Calculated effective electron mass and band gap across crystals that contain lutetium

Calculations with SCAN in VASP supply the effective electron mass and band gap of 8 crystals that contain lutetium, which the following table sets side by side. A prior relaxation with PBE fixes the crystal structures used here. One column, the mean atomic mass, stands apart: the formula determines it, not the calculations.

```
crystal         mean atomic mass (u)  electron mass (mₑ)  band gap (eV)
LuAl2GaO6 (R3)                    39                 0.4           4.40
LuYAl2O6 (R32)                    41                 1.1           5.88
Lu2SiGeO7 (Cm)                    51                 0.4           4.79
LuAl2BiO6 (R3)                    53                 0.5           3.28
LuScTa2O8 (P2)                    59                 1.8           4.54
LaLu2YO6 (Pm)                     67                 0.6           3.99
La3LuO6 (R-3)                     69                 0.6           4.31
Lu2InN3 (Immm)                    84                 0.4           1.84
```

Between Lu2InN3, at 1.84 eV, and LuYAl2O6, at 5.88 eV, lie the band gaps of all the other crystals. Sort the crystals by band gap, and their mean atomic masses mostly run the other way.

With a band gap of 4.79 eV, Lu2SiGeO7 outranks LuAl2GaO6 at 4.40 eV. Its mean atomic mass, however, comes out higher: 51 u for Lu2SiGeO7 against 39 u for LuAl2GaO6. Another exception involves La3LuO6 and LuAl2BiO6. The band gap of La3LuO6 is larger, at 4.31 eV compared with 3.28 eV, but its mean atomic mass is higher: 69 u versus 53 u.

Such calculations cannot tell whether all of these crystals can be made. A few of them exist only on paper.